### Crystals of space group P3m1: formation energy, effective hole mass, mean nearest-neighbour distance and effective electron mass

For each of 9 crystals of space group P3m1, the table gives formation energy, effective hole mass, mean nearest-neighbour distance and effective electron mass. These are r2SCAN+rVV10 results obtained with the unnamed plane-wave code.

| crystal | formation energy (eV/atom) | hole mass (mₑ) | mean nearest-neighbour distance (Å) | electron mass (mₑ) |
|---|---|---|---|---|
| ScAgS2 | −1.4920 | 0.5 | 2.50 | 0.88 |
| Al8Te2Se3S3 | −0.7654 | 0.3 | 2.45 | 0.65 |
| Sn4Se7S | −0.4600 | 0.6 | 2.67 | 0.59 |
| SnPBr | −0.3004 | 0.6 | 2.68 | 0.42 |
| ZnPbSe2 | −0.5645 | 0.5 | 2.56 | 0.37 |
| GeBi3SbTe7 | −0.1959 | 0.1 | 3.04 | 0.16 |
| GeBiSb3Se7 | −0.2873 | 0.2 | 2.82 | 0.15 |
| AlGa3In2N6 | −0.5991 | 0.5 | 1.96 | 0.15 |
| MgZn5Te3Se3 | −0.7059 | 0.3 | 2.52 | 0.14 |

GeBi3SbTe7 has the highest formation energy in the table (−0.1959 eV/atom), ScAgS2 the lowest (−1.4920 eV/atom). In most cases, the higher the formation energy, the larger the mean nearest-neighbour distance. The tendency does not hold for AlGa3In2N6 and ScAgS2. Although the formation energy of AlGa3In2N6 (−0.5991 eV/atom) is higher than that of ScAgS2 (−1.4920 eV/atom), its mean nearest-neighbour distance (1.96 Å) is smaller than that of ScAgS2 (2.50 Å). The 3 crystals that contain sulfur have a mean formation energy of −0.9058 eV/atom, the others one of −0.4422 eV/atom.